### Results for crystals of space group P-3m1: volume per atom and density

The 8 crystals of space group P-3m1 in the table below were calculated with PBEsol in VASP, and for each we give the volume per atom and density.

```
crystal,volume per atom (Å³),density (g/cm³)
Cu2Pt,12.844,13.893
Hf5TaC4,14.498,12.844
Hf2NbN3,11.047,12.324
KBa2Ta3O9,13.257,8.356
Bi2SbTe3,31.176,8.189
CoPtRuSi6,14.354,6.730
V2CN,8.743,6.073
SrMg2Sb2,29.707,4.245
```

The density ranges from 4.245 g/cm³ for SrMg2Sb2 to 13.893 g/cm³ for Cu2Pt. The volume per atom and the density do not appear to be related in any systematic way here. To obtain the density, we divide the mean atomic mass by the volume per atom and, for a mass in u and a volume in Å³, multiply by 1.6605 to express the result in g/cm³. For Hf5TaC4 and CoPtRuSi6 the volume per atom is nearly the same, 14.498 Å³ and 14.354 Å³, whereas the density differs clearly: 12.844 g/cm³ for Hf5TaC4 and 6.730 g/cm³ for CoPtRuSi6.